## Films that contain mercury: band gap and electron affinity

The table lists the band gap and electron affinity of 10 films that contain mercury. All values were calculated with PBEsol in the unnamed plane-wave code.

| crystal | crystal structure | film | band gap (eV) | electron affinity (eV) |
|---|---|---|---|---|
| Ag2HgGeSe4(100) | I-42m | 14.7 Å | 0.5 | 5.29 |
| Hg3SeS2(010) | Cm | 12.6 Å | 0.3 | 5.04 |
| Ag2HgSiTe4(100) | I-42m | 9.4 Å | 0.4 | 4.79 |
| CdHg4S5(11-20) | R3m | 6.2 Å | 1.0 | 4.58 |
| Zn3Hg3Te2Se4(100) | – | 11 Å, Te at the surface | 0.5 | 4.38 |
| HgGeS(11-20) | – | 9 Å, Ge at the surface | 0.5 | 4.37 |
| HgZnTe2(110) | I-42d | 13.4 Å | 0.9 | 4.12 |
| Zn2CdHgS4(11-20) | P3m1 | 5.9 Å | 2.0 | 4.02 |
| MgHgTe2(11-20) | R3m | 6.9 Å | 1.3 | 3.96 |
| Zn4HgTe2Se3(11-20) | R3m | 4.2 Å | 2.1 | 3.42 |

A larger band gap tended to go with a smaller electron affinity in this table. Not every pair followed it. Ag2HgGeSe4(100) had a larger band gap than Ag2HgSiTe4(100) (0.5 eV against 0.4 eV), but an electron affinity of 5.29 eV, which was larger than the 4.79 eV of Ag2HgSiTe4(100).

Ag2HgGeSe4(100) came out with the largest electron affinity (5.29 eV), while Zn4HgTe2Se3(11-20) had the smallest (3.42 eV). The mean electron affinity was 3.98 eV for the 4 crystals that contain zinc and 4.67 eV for the rest.